## Computed longitudinal speed of sound and minimum direct gap of crystals that contain oxygen

This memo covers 16 crystals that contain oxygen. For each, longitudinal speed of sound and minimum direct gap were calculated with PBEsol, using the unnamed plane-wave code.

```
crystal     structure  longitudinal speed of sound (km/s)  minimum direct gap (eV)
TiO2             C2/c                                3.85                     3.59
ZnSnO3            R3c                                6.46                     1.25
Rb2CuAuO2        C2/m                                2.46                     1.17
Lu2Ge2O7        Fd-3m                                6.66                     3.64
RbClO3            R3m                                2.85                     5.10
Ba2TiPbO6       Fm-3m                                5.92                     1.67
Ge2As2O        Cmc2_1                                3.36                     0.79
La2TiPbO6         R-3                                4.73                     2.10
Lu2Sn2O7         C2/m                                4.92                     2.63
Hf2TiO6          C222                                4.62                     4.43
HfSiO4         Pmn2_1                                7.47                     2.88
Sc2TaNbO8          P2                                6.80                     3.72
AsNO       I2_12_12_1                                4.39                     2.98
SiGeSn2O8       I-4m2                                7.24                     1.65
Sc2GeSnO7          Cm                                6.30                     3.60
CaAlAsO        P6_3mc                                6.00                     2.32
```

Knowing the longitudinal speed of sound of a crystal in this table does not help predict its minimum direct gap. The longitudinal speed of sound of HfSiO4 is the highest in the set (7.47 km/s). The longitudinal speed of sound of Rb2CuAuO2 is the lowest (2.46 km/s).